The table lists the mean nearest-neighbour distance and bulk modulus of 11 crystals of space group F-43m, as calculated with PET-MAD-S 1.6 in UPET 0.3.1.

| crystal | mean nearest-neighbour distance (Å) | bulk modulus (GPa) |
|---|---|---|
| Zn4SeO7 | 1.849 | 136.36 |
| SiGe5N8 | 1.877 | 255.42 |
| Zn4WO7 | 1.915 | 153.97 |
| RbKAlAgF6 | 2.107 | 56.74 |
| MgSc4ZnSe8 | 2.565 | 61.94 |
| Cu4AuSn | 2.609 | 114.86 |
| InCu4Sn | 2.655 | 96.43 |
| ZrTaV4 | 2.700 | 132.11 |
| CsRbLiInCl6 | 2.754 | 24.68 |
| CsRbInAgCl6 | 2.782 | 29.90 |
| Na2CdSi | 2.983 | 38.67 |

Where the bulk modulus is higher, the mean nearest-neighbour distance is mostly smaller. An exception is found in ZrTaV4 and RbKAlAgF6: the bulk modulus of ZrTaV4 is higher (132.11 GPa against 56.74 GPa), yet its mean nearest-neighbour distance is larger (2.700 Å against 2.107 Å). Averaged over the 3 crystals that contain rubidium, the bulk modulus is 37.11 GPa, while the remaining crystals average 123.72 GPa.